Calculated values of defect formation energy, maximum shift of a host atom and maximum gap near the Fermi level for point defects in crystals that contain tellurium

We calculated the defect formation energy, maximum shift of a host atom and maximum gap near the Fermi level of 9 point defects in crystals that contain tellurium with PBEsol as implemented in Quantum ESPRESSO, and the values are collected in the table.

```
crystal     crystal structure                                                                                               defect  defect formation energy (eV)  max. shift of a host atom (Å)  max. gap near the Fermi level (eV)
Zn6TeSe3S2               P3m1                                                     Se-on-S antisite (site 2 of 2), cell of 36 atoms                         0.210                          0.090                                0.30
Pb4TeSe2S                C2/m                                                                   Te-on-S antisite, cell of 32 atoms                         0.440                          0.173                                0.28
PbTe                rock salt                                                                    Cu interstitial, cell of 33 atoms                         0.819                          0.239                                0.43
SnPbTeS                   R3m                                                                         Pb vacancy, cell of 27 atoms                         1.050                          0.250                                0.30
Pb5TeS4                  I4/m                                                  Pb vacancy (next to 4 S and 2 Te), cell of 29 atoms                         1.827                          0.365                                0.54
MgCdTe2                   R3m  Cd-on-Te antisite (next to 1 Cd and 3 Mg), −2% biaxial strain in the (0001) plane, cell of 28 atoms                         3.678                          0.406                                0.73
Zn4Te2SeS               P-42m                                                                     S interstitial, cell of 33 atoms                         0.869                          1.054                                1.22
InTe                        –                                                                  In vacancy, sheet, cell of 35 atoms                         1.434                          1.343                                0.91
Cd5Te4Se                  R3m                                                                    Te interstitial, cell of 31 atoms                         1.371                          1.373                                0.57
```

On the whole, the maximum shift of a host atom and the defect formation energy rose together: crystals whose maximum shift of a host atom was larger mostly also had a higher defect formation energy. The trend was broken by the Te interstitial in Cd5Te4Se and the Cd-on-Te antisite in MgCdTe2: although the maximum shift of a host atom was larger for the Te interstitial in Cd5Te4Se (1.373 Å) than for the Cd-on-Te antisite in MgCdTe2 (0.406 Å), the defect formation energy of the Te interstitial in Cd5Te4Se was lower, at 1.371 eV against 3.678 eV.